Crystals that contain zinc: Young's modulus, density, Debye temperature and bulk modulus

For 10 crystals that contain zinc, the Young's modulus, density, Debye temperature and bulk modulus were calculated with UPET at the PET-OMat-S level and are given in the table. Calculations of this kind do not show whether all of these crystals can be made. Some of them exist only on paper.

| crystal | Young's modulus (GPa) | density (g/cm³) | elastic Debye temperature (K) | bulk modulus (GPa) |
|---|---|---|---|---|
| ZnTe (zinc blende) | 48.59 | 5.424 | 199.6 | 40.97 |
| ZnCd3SeS3 (P3m1) | 50.56 | 4.696 | 227.4 | 53.30 |
| ZnTe (P6_422) | 66.28 | 6.032 | 231.4 | 46.68 |
| Zn4CdTe2Se2S (Cm) | 58.89 | 5.159 | 234.2 | 48.58 |
| MgZnSe2 (Pca2_1) | 53.24 | 4.068 | 253.0 | 49.29 |
| MnZnPd2 (Pmmm) | 121.28 | 9.365 | 298.9 | 133.16 |
| ZnIn2S4 (spinel) | 77.23 | 4.538 | 302.6 | 66.43 |
| Zr2VZn3 (R-3m) | 101.98 | 6.992 | 304.4 | 96.82 |
| Zn2Ni6C (Fm-3m) | 201.80 | 8.458 | 454.3 | 179.41 |
| ZnNiSi2O6 (C2/c) | 138.85 | 4.077 | 545.3 | 90.59 |

The Debye temperature ranges from 199.6 K for ZnTe (zinc blende) to 545.3 K for ZnNiSi2O6. The Debye temperature and the Young's modulus tend to increase together: crystals with a higher Debye temperature mostly have a higher Young's modulus. MgZnSe2 has a higher Debye temperature than ZnTe (P6_422) (253.0 K against 231.4 K), but its Young's modulus is lower (53.24 GPa against 66.28 GPa).